Computed elastic constant C12 and volume per atom for crystals of space group P3m1

We calculated the elastic constant C12 and volume per atom of 11 crystals of space group P3m1 with MACE-MPA-0, using MACE, and list them in the following table.

<table>
<tr><th>crystal</th><th>C12 (GPa)</th><th>volume per atom (Å³)</th></tr>
<tr><td>CaZnCd2O4</td><td>80.25</td><td>16.107</td></tr>
<tr><td>TaV2CN2</td><td>215.67</td><td>9.735</td></tr>
<tr><td>Cd2AsBr</td><td>38.08</td><td>28.116</td></tr>
<tr><td>MgHgTeSe</td><td>33.07</td><td>32.692</td></tr>
<tr><td>AlRhIr</td><td>145.77</td><td>14.108</td></tr>
<tr><td>InNi3CuAg</td><td>105.25</td><td>13.762</td></tr>
<tr><td>Nb2Si3C5</td><td>133.96</td><td>11.967</td></tr>
<tr><td>ZnCd2HgO4</td><td>73.00</td><td>16.168</td></tr>
<tr><td>CrMoN2</td><td>238.36</td><td>9.270</td></tr>
<tr><td>CoPd3Te2Se2</td><td>93.45</td><td>19.603</td></tr>
<tr><td>Ti3Al2W3C4</td><td>159.83</td><td>12.315</td></tr>
</table>

The elastic constant C12 is usually lower where the volume per atom is larger. Compared with InNi3CuAg, AlRhIr has a larger volume per atom (14.108 Å³ versus 13.762 Å³) and yet a higher elastic constant C12 (145.77 GPa versus 105.25 GPa). The largest volume per atom in the table belongs to MgHgTeSe (32.692 Å³), the smallest volume per atom to CrMoN2 (9.270 Å³). Grouping the crystals by whether they contain carbon gives a mean volume per atom of 11.339 Å³ for the 3 that do and 18.728 Å³ for the others.